**The electron affinity, ionisation energy and band gap of films with (110) faces that contain chlorine**

Using VASP 6.6.1 at the PBE level, we obtain the electron affinity, ionisation energy and band gap for 6 films with (110) faces that contain chlorine. The table below summarizes them. A relaxation with PBEsol precedes these calculations and fixes the crystal structures.

| crystal | crystal structure | film | electron affinity (eV) | ionisation energy (eV) | band gap (eV) |
|---|---|---|---|---|---|
| NaLiCl2(110) | P4/mmm | 5.4 Å | 1.5 | 6.94 | 5.408 |
| Li3Al3Cl2F10(110) | – | 9 Å, Cl at the surface | 2.8 | 8.16 | 5.375 |
| CsCl(110) | rock salt | 9.7 Å | 1.2 | 5.52 | 4.317 |
| CaCl2(110) | fluorite | 7.0 Å | 1.7 | 5.98 | 4.289 |
| CuCl(110) | zinc blende | 13.1 Å | 4.1 | 5.22 | 1.171 |
| BaSrBiCl(110) | P4/mmm | 13.2 Å | 2.9 | 3.23 | 0.277 |

- Among these crystals, CuCl(110) has the largest electron affinity, 4.1 eV, and CsCl(110) the smallest, 1.2 eV.
- As a rule, though not without exception, the crystals with the larger band gap show the smaller electron affinity.
- One exception concerns NaLiCl2(110) and CsCl(110): NaLiCl2(110) has the larger band gap, 5.408 eV compared with 4.317 eV, but its electron affinity, 1.5 eV, is larger than the 1.2 eV of CsCl(110).
- Consider NaLiCl2(110) and Li3Al3Cl2F10(110). Their band gap nearly coincides at 5.408 eV and 5.375 eV, while the electron affinity takes the distinct values 1.5 eV and 2.8 eV.